Calculated elastic constant C33 and elastic constant C12 of crystals that contain iodine

Here we compare 10 crystals that contain iodine. For each one the table gives the elastic constant C33 and elastic constant C12. The values come from PBE+D3(BJ) calculations in GPAW.

```
crystal,C33 (GPa),C12 (GPa)
AsI3 (R-3),21.65,9
HgIBr (P-4m2),14.82,6
Be2SbI (P3m1),35.37,39
TiPbI6 (R3),22.80,9
MgI2 (R-3m),22.74,14
PI3 (R-3),12.50,3
CuI (wurtzite),81.22,39
Be2AsI (P3m1),42.70,44
Be2PI (P3m1),46.84,46
SbI3 (P-31m),17.83,8
```

The table shows a trend. The elastic constant C12 is usually higher in crystals whose elastic constant C33 is higher. An exception is CuI against Be2AsI. Its elastic constant C33 is higher (81.22 GPa against 42.70 GPa), yet its elastic constant C12 is lower (39 GPa against 44 GPa). Replace one element by the next one down its group: Be2PI 46.84 GPa, Be2AsI 42.70 GPa, Be2SbI 35.37 GPa. The elastic constant C33 decreases at each step.